Here we turn to 14 crystals of three elements. Their volume per atom, minimum direct gap and minimum optical phonon frequency, as listed in the table, come from calculations with PBE performed in CP2K. Strictly speaking, the mean atomic mass is not an outcome of the calculations but a consequence of the composition given by the formula.

```
crystal          structure  volume per atom (Å³)  mean atomic mass (u)  minimum direct gap (eV)  min. optical phonon at Γ (cm⁻¹)
Sc2AlN3             I4/mmm                10.641                  26.5                     0.42                               53
RuOsAs4               P2/m                17.450                  98.5                     0.71                              128
Rb5ICl4             P4/mmm                40.110                  69.6                     3.87                              -28
SnSiO4               I-4m2                11.597                  35.1                     2.22                               58
Li2PdH4             I4/mmm                 9.658                  17.8                     1.98                              208
SnPb4Te5            I4/mmm                35.044                 158.6                     0.56                              -40
SnSiO4              P6_3mc                22.861                  35.1                     2.64                             -146
CsCaBr3   cubic perovskite                38.559                  82.5                     4.68                               31
Sr2IN                 R-3m                27.642                  79.0                     1.93                               61
B3PN2                 Imm2                 7.777                  15.2                     0.82                              373
GaInN2                R-3m                11.527                  53.1                     0.41                              123
GaPO4                  I-4                15.537                  27.4                     4.76                              137
Al3AsP2              I-4m2                21.758                  36.3                     1.94                              108
GaIn2P3              I-4m2                24.667                  65.4                     0.55                              -68
```

No crystal in the table exceeds B3PN2 in minimum optical phonon frequency (373 cm⁻¹), and none falls below SnSiO4 (P6_3mc) (-146 cm⁻¹). The table shows a general tendency for the minimum optical phonon frequency to decrease with increasing volume per atom, even if individual crystals depart from it.

A comparison of RuOsAs4 with Sc2AlN3 runs the other way. With 17.450 Å³ against 10.641 Å³, the volume per atom of RuOsAs4 is larger, while its minimum optical phonon frequency, 128 cm⁻¹ against 53 cm⁻¹, is higher. Splitting the table, one finds a mean minimum optical phonon frequency of -43 cm⁻¹ among the 3 crystals that contain tin and of 102 cm⁻¹ among the others. When a phonon frequency in the table is negative, it stands for an imaginary frequency. The structure in question is then not stable in this form.